### Computed minimum direct gap, elastic constant C12 and effective electron mass of crystals of space group I4/mmm

Below are 6 crystals of space group I4/mmm. Their minimum direct gap, elastic constant C12 and effective electron mass come from calculations with PBE, run in GPAW. Unlike the other columns, the mean atomic mass was not computed. It is simply read off from the formula.

| crystal | minimum direct gap (eV) | C12 (GPa) | electron mass (mₑ) | mean atomic mass (u) |
|---|---|---|---|---|
| Cd3Br4F2 | 1.7 | 18.8 | 0.3 | 77.2 |
| Sc2SeO2 | 2.0 | 58.7 | 2.9 | 40.2 |
| Li2PdH4 | 2.1 | 6.6 | 0.4 | 17.8 |
| BaO2 | 2.2 | 55.2 | 0.6 | 56.4 |
| CsRb3H2Br2 | 3.0 | 4.6 | 0.6 | 68.9 |
| CsRb3I2Br2 | 3.8 | 3.3 | 0.4 | 100.4 |

Sorting the rows by minimum direct gap reveals a pattern. Crystals whose minimum direct gap is larger tend to have an elastic constant C12 that is lower, though not in every case. Sc2SeO2 and Cd3Br4F2 go against this tendency. Sc2SeO2 has the larger minimum direct gap of the two (2.0 eV and 1.7 eV), but its elastic constant C12 of 58.7 GPa is higher than that of Cd3Br4F2, which is 18.8 GPa. For the elastic constant C12, the two ends of the range are Sc2SeO2 and CsRb3I2Br2. Sc2SeO2 sits at the top with 58.7 GPa, and CsRb3I2Br2 sits at the bottom with 3.3 GPa.